## The estimated Vickers hardness and density of crystals of four elements

Using SevenNet 0.13.0 at the SevenNet-l3i5 level, we obtain the estimated Vickers hardness and density for 13 crystals of four elements. The table below summarizes them.

```
crystal      structure  estimated Vickers hardness (GPa)  density (g/cm³)
Al2Ga4P3N3        P3m1                              6.10              4.1
Si2Ge3SnN8          Pm                             10.38              4.8
SiGeSnN4        P2_1/m                              8.38              4.9
Si2Ge3Sn2C        Cmm2                              3.84              4.9
AlIn5Sb2As4       Pmm2                              2.90              5.2
AlGa2In2As5        R3m                              4.05              4.9
Al6GaBP8         F-43m                              7.16              2.6
Al3GaSb2P2       P-4m2                              4.28              3.8
GaIn3As2N2         R3m                              3.21              6.0
AlGaIn2Sb4       P-4m2                              2.23              5.1
Ga2InAsP2           Cm                              5.34              4.6
B6Sb3As2P         P31m                             10.32              5.5
AlGaIn6N8           Cm                              9.00              6.3
```

The data reveal no systematic link between the density and the estimated Vickers hardness. For the estimated Vickers hardness, Si2Ge3SnN8 marks the upper end of the table at 10.38 GPa, and AlGaIn2Sb4 marks the lower end at 2.23 GPa. For the 6 crystals that contain indium, the estimated Vickers hardness averages 4.46 GPa. The remaining crystals average 7.21 GPa.